Here are 12 crystals of space group Pmmm that contain iridium with their lattice parameter a and longitudinal speed of sound. Every value comes from a PET-OMat-S calculation run in UPET.

| crystal | a (Å) | longitudinal speed of sound (km/s) |
|---|---|---|
| Ni2CuIr | 2.61 | 4.992 |
| NiPtIr2 | 2.73 | 4.825 |
| Ni2AuIr | 2.73 | 4.361 |
| NiIrW2 | 2.74 | 4.934 |
| AlCuIr | 2.81 | 4.852 |
| Ta2AlIr | 2.86 | 4.641 |
| TiAlCoIr | 3.02 | 5.451 |
| AlNiCuIr | 3.04 | 5.059 |
| Al4NiPtIrRu | 3.06 | 5.483 |
| NbVIr2O8 | 3.15 | 6.481 |
| TiIrSi2 | 3.53 | 4.989 |
| NbCoNiIr | 3.72 | 5.662 |

No crystal in the table exceeds the lattice parameter a of NbCoNiIr, at 3.72 Å, and none falls below that of Ni2CuIr, at 2.61 Å. Look down the table and a trend appears: crystals whose longitudinal speed of sound is higher usually have a lattice parameter a that is larger.

Not every crystal fits. Ni2CuIr has a longitudinal speed of sound of 4.992 km/s and Ta2AlIr one of 4.641 km/s, so the longitudinal speed of sound of Ni2CuIr is higher. Yet the lattice parameter a of Ni2CuIr is smaller: 2.61 Å against 2.86 Å. The comparison of TiAlCoIr with TiIrSi2 also goes against the trend. The longitudinal speed of sound of TiAlCoIr is higher (5.451 km/s versus 4.989 km/s), while its lattice parameter a (3.02 Å) is smaller than that of TiIrSi2 (3.53 Å). Although the longitudinal speed of sound of NiIrW2 (4.934 km/s) is close to that of TiIrSi2 (4.989 km/s), the two differ clearly in lattice parameter a: 2.74 Å for NiIrW2, 3.53 Å for TiIrSi2.

These calculations say nothing about whether each crystal can be made in practice. Some of them exist only on paper.